Computed with PBEsol (FLEUR MaX-R8.1): degree of spin polarisation near the Fermi level, maximum atomic spin moment and density of states near the Fermi level for 15 crystals of space group I4/mmm that contain cobalt.

```
crystal    degree of spin polarisation (%)  max. spin moment of an atom (μB)  DOS within 0.2 eV of the Fermi level (states/eV per atom)
Ti3Co2Cu2                               32                             0.531                                                       0.81
SmCo2Ge2                                75                             5.474                                                       2.07
Fe2CoPt                                 36                             2.654                                                       1.04
LaCo2P2                                 37                             0.395                                                       0.74
Co4Pd                                   70                             1.779                                                       1.08
FeCo2Pd                                 69                             2.746                                                       0.96
CoAgSn                                  44                             0.484                                                       1.00
Fe4Co                                   25                             2.575                                                       0.75
VCo3                                    27                             1.010                                                       1.12
Co2Cu                                   79                             1.705                                                       1.34
Fe4Co4N                                 53                             2.405                                                       1.01
HfCo2Pt2                                48                             1.630                                                       0.85
TlCo2S2                                 20                             0.705                                                       0.68
CoNi3                                   75                             1.744                                                       1.29
Fe4CoNi3                                28                             2.501                                                       0.89
```

The density of states near the Fermi level and the degree of spin polarisation near the Fermi level tend to move together: higher density of states near the Fermi level, higher degree of spin polarisation near the Fermi level. VCo3 and HfCo2Pt2 go against this: VCo3 has the higher density of states near the Fermi level (1.12 states/eV per atom vs 0.85 states/eV per atom), yet its degree of spin polarisation near the Fermi level is lower (27 % vs 48 %). The highest density of states near the Fermi level belongs to SmCo2Ge2 (2.07 states/eV per atom) and the lowest to TlCo2S2 (0.68 states/eV per atom).